# Calculated density and volume per atom for crystals that contain germanium

Calculations with LDA in the unnamed code gave the density and volume per atom listed here. The table holds 12 crystals that contain germanium. Unlike the other columns, the mean atomic mass is not computed. The formula gives it.

| crystal | structure | mean atomic mass (u) | density (g/cm³) | volume per atom (Å³) |
|---|---|---|---|---|
| GeSn2 | fluorite | 103.3 | 6.6 | 26.1 |
| SrPt4Ge12 | Im-3 | 102.3 | 9.2 | 18.6 |
| Ge2Sb2Te5 | P-3m1 | 114.1 | 6.7 | 28.4 |
| PtGe2 | Pnnm | 113.4 | 11.0 | 17.1 |
| SiGe | wurtzite | 50.4 | 4.0 | 20.7 |
| CaAl2Ge2 | P-3m1 | 47.9 | 3.9 | 20.6 |
| Mg2Ge | antifluorite | 40.4 | 3.2 | 20.7 |
| Ge7Sn | P-43m | 78.4 | 5.5 | 23.6 |
| Zr5Ge3 | P6_3/mcm | 84.3 | 7.4 | 18.9 |
| TiGe2 | Fddd | 64.4 | 7.1 | 15.1 |
| PtGe | Pnma | 133.9 | 14.0 | 15.8 |
| ZnGeP2 | chalcopyrite | 50.0 | 4.3 | 19.2 |

As a rule, a higher mean atomic mass comes with a higher density. The rule is not strict. The tendency does not hold for Ge2Sb2Te5 and SrPt4Ge12. The mean atomic mass is 114.1 u for Ge2Sb2Te5 and 102.3 u for SrPt4Ge12. The density is 6.7 g/cm³ for Ge2Sb2Te5 and 9.2 g/cm³ for SrPt4Ge12, so lower for Ge2Sb2Te5. Compare Ge2Sb2Te5 and SrPt4Ge12. The atoms of Ge2Sb2Te5 are heavier, but each takes up 28.4 Å³, while in SrPt4Ge12 each takes up 18.6 Å³. Density equals mean atomic mass over volume per atom. So the larger volume makes Ge2Sb2Te5 the less dense crystal. Compare also GeSn2 with Zr5Ge3. The mean atomic mass is higher for GeSn2 (103.3 u) than for Zr5Ge3 (84.3 u). The density of GeSn2 (6.6 g/cm³) is nevertheless lower than that of Zr5Ge3 (7.4 g/cm³). GeSn2 has the heavier atoms, yet it is the less dense of the two. Its atoms simply need more room, with 26.1 Å³ each against 18.9 Å³ in Zr5Ge3. Since density is mean atomic mass over volume per atom, nothing else is needed to explain it.